The table lists mean nearest-neighbour distance, elastic constant C12, Young's modulus and elastic constant C11 for 7 crystals of space group I4mm, all calculated with PBEsol in VASP.

| crystal | mean nearest-neighbour distance (Å) | C12 (GPa) | Young's modulus (GPa) | C11 (GPa) |
|---|---|---|---|---|
| Ca4SbPO | 2.57 | 30.30 | 93.3 | 118.2 |
| Y2Sc4InN7 | 2.22 | 83.54 | 311.3 | 370.9 |
| CoNiCu | 2.43 | 84.06 | 242.3 | 365.4 |
| CoNiPd | 2.47 | 102.07 | 256.0 | 380.8 |
| Al3CuRu | 2.56 | 125.09 | 207.1 | 226.3 |
| Zr2NbCN2 | 2.23 | 237.07 | 425.2 | 484.6 |
| ZrTiNbN3 | 2.13 | 275.17 | 402.1 | 493.4 |

Of the crystals in the table, Ca4SbPO has the largest mean nearest-neighbour distance, 2.57 Å, and ZrTiNbN3 the smallest mean nearest-neighbour distance, 2.13 Å. On the whole, the crystals with a larger mean nearest-neighbour distance are those with a lower Young's modulus, with some exceptions. Compare CoNiPd with CoNiCu: CoNiPd has the larger mean nearest-neighbour distance, 2.47 Å against 2.43 Å, and still its Young's modulus (256.0 GPa) is higher than that of CoNiCu (242.3 GPa).